## Point defects in crystals that contain phosphorus: defect formation energy and density of states near the Fermi level

Using GPAW at the LDA level, we calculated the defect formation energy and density of states near the Fermi level of 8 point defects in crystals that contain phosphorus. The values are listed below.

```
crystal,crystal structure,defect,defect formation energy (eV),DOS within 0.4 eV of the Fermi level (states/eV per atom)
TaWMo3P5,P3m1,"Mo-on-P antisite (site 4 of 5), cell of 30 atoms",4.806,0.412
AlInSbP,R3m,"In-on-Al antisite, cell of 28 atoms",0.160,0.100
PdPTe,Cm,"Te-on-Pd antisite, cell of 24 atoms",1.103,0.393
ZnSiAsP,R3m,"As-on-P antisite, cell of 28 atoms",0.416,0.099
InBP2,R3m,"In vacancy, cell of 27 atoms",-0.127,0.172
CdSiP2,P3m1,"Cu interstitial, cell of 37 atoms",0.015,0.257
TaWMoP3,P3m1,"O interstitial, cell of 25 atoms",1.023,0.400
AlIn2AsP2,P-3m1,"Al vacancy, cell of 23 atoms",2.582,0.488
```

The defect formation energy ranges from -0.127 eV for the In vacancy in InBP2 to 4.806 eV for the Mo-on-P antisite in TaWMo3P5. Crystals with a higher defect formation energy tend to have a higher density of states near the Fermi level as well, although the trend is not perfect. The trend does not hold everywhere. Compare the As-on-P antisite in ZnSiAsP and the In vacancy in InBP2, with a defect formation energy of 0.416 eV and -0.127 eV respectively. Although the As-on-P antisite in ZnSiAsP has the higher defect formation energy, its density of states near the Fermi level of 0.099 states/eV per atom is lower than the 0.172 states/eV per atom found for the In vacancy in InBP2. All defects are neutral, and their energies refer to atoms exchanged with the pure elements.